For 9 crystals that contain boron, the minimum optical phonon frequency, maximum zone-centre phonon frequency without LO shift and volume per atom were calculated with MACE-MPA-0 using MACE, and the results are given in the following table. The column of mean atomic mass followed from the formula alone and was not part of the calculated results.

| crystal | structure | min. optical phonon at Γ (cm⁻¹) | max. phonon at Γ, no LO shift (cm⁻¹) | mean atomic mass (u) | volume per atom (Å³) |
|---|---|---|---|---|---|
| Al2InBAs4 | Cm | 61.0 | 414.25 | 59.91 | 22.6 |
| LaSc3B | Pm-3m | −64.1 | 225.01 | 56.92 | 22.6 |
| AlGa2BAs2N2 | P3m1 | 54.8 | 580.51 | 44.39 | 14.9 |
| Co21Pt2B6 | Fm-3m | 65.9 | 557.20 | 58.37 | 10.1 |
| FeBO3 | R-3c | 189.4 | 1100.67 | 22.93 | 9.3 |
| Al2B4PN5 | P3m1 | 58.0 | 1125.14 | 16.52 | 8.9 |
| CoNiB | Ima2 | 137.1 | 487.20 | 42.81 | 8.7 |
| VB2 | P6/mmm | 443.9 | 890.80 | 24.19 | 7.8 |
| CrB2 | P6/mmm | 372.7 | 916.99 | 24.54 | 7.5 |

- The table showed a tendency for the mean atomic mass to be lower in crystals where the maximum zone-centre phonon frequency without LO shift was higher.
- Compared with LaSc3B, Al2InBAs4 had a higher maximum zone-centre phonon frequency without LO shift, 414.25 cm⁻¹ against 225.01 cm⁻¹, and yet a higher mean atomic mass, 59.91 u against 56.92 u, contrary to the tendency.
- Of the crystals in the table, Al2B4PN5 had the highest maximum zone-centre phonon frequency without LO shift, at 1125.14 cm⁻¹, and LaSc3B the lowest, at 225.01 cm⁻¹.

Negative entries in the phonon table marked imaginary frequencies. Where one appeared, the structure was not stable in the form that had been computed.